### The density of states near the Fermi level and work function of films with (010) faces that contain silicon from calculation

We calculated the density of states near the Fermi level and work function of 11 films with (010) faces that contain silicon with LDA, using VASP, and collected the results in the table below. Prior to these calculations, the structures were relaxed with r2SCAN.

| crystal | crystal structure | film | DOS within 0.2 eV of the Fermi level (states/eV per atom) | work function (eV) |
|---|---|---|---|---|
| NiSi(010) | Pmmn | 14.6 Å | 0.32 | 5.1 |
| CoPtSiGe(010) | Pmc2_1 | 18.1 Å | 0.33 | 5.0 |
| TiPdSi2(010) | P2_1/m | 7.0 Å | 0.64 | 4.7 |
| WMoSi3Ge(010) | Amm2 | 4.6 Å | 0.66 | 4.7 |
| Pd2SiGe(010) | Pmc2_1 | 12.3 Å | 0.42 | 4.7 |
| CoNiSiGe(010) | Pmc2_1 | 5.8 Å | 0.49 | 4.6 |
| MoSiGe(010) | Fdd2 | 6.6 Å | 0.68 | 4.5 |
| Ti2SiGe(010) | C2/m | 9.1 Å | 0.93 | 4.3 |
| TiSiGe(010) | Fdd2 | 10.8 Å | 0.71 | 4.2 |
| Zr3Ru2MoSi3(010) | Amm2 | 17.7 Å | 0.55 | 4.2 |
| TiSi(010) | Cmmm | 8.3 Å | 0.88 | 3.9 |

The calculations placed NiSi(010) at the top of the range in work function, with 5.1 eV, and TiSi(010) at the bottom, with 3.9 eV. Crystals with a larger work function mostly showed a lower density of states near the Fermi level. Against this tendency, the work function of MoSiGe(010) (4.5 eV) exceeded that of Zr3Ru2MoSi3(010) (4.2 eV), while the density of states near the Fermi level of MoSiGe(010), at 0.68 states/eV per atom, was higher than that of Zr3Ru2MoSi3(010), at 0.55 states/eV per atom. Grouping the crystals showed a mean work function of 4.3 eV for the 4 that contain titanium, against 4.7 eV for all others.